For 10 crystals of two elements we compute the elastic constant C11, density, shear modulus and bulk modulus with PET-OMAD-S, using UPET, and collect the results in the table below.

```
crystal,C11 (GPa),density (g/cm³),shear modulus (GPa),bulk modulus (GPa)
BN (rock salt),582.3,3.903,363.07,372.0
LiPt7 (Fm-3m),307.9,19.594,85.16,229.0
HfRu (CsCl type),373.6,14.078,98.31,196.4
Be2C (antifluorite),549.0,2.483,216.49,194.6
AgMo (P4/nmm),237.9,10.459,47.16,163.7
NbAs (I4_1md),241.5,8.097,74.95,155.2
B6Bi (R-3m),330.9,6.142,113.28,152.2
HfAl3 (Cu3Au type),148.4,6.455,46.35,105.6
YGa2 (P6/mmm),172.9,6.264,54.07,73.0
BaZn (CsCl type),39.7,5.273,15.45,23.2
```

For the elastic constant C11, BN marks the upper end of the table at 582.3 GPa, and BaZn marks the lower end at 39.7 GPa. On the whole, the elastic constant C11 grows with the shear modulus, although the trend admits exceptions. Compare B6Bi with HfRu. The shear modulus of B6Bi is higher (113.28 GPa against 98.31 GPa), while its elastic constant C11 is lower (330.9 GPa against 373.6 GPa).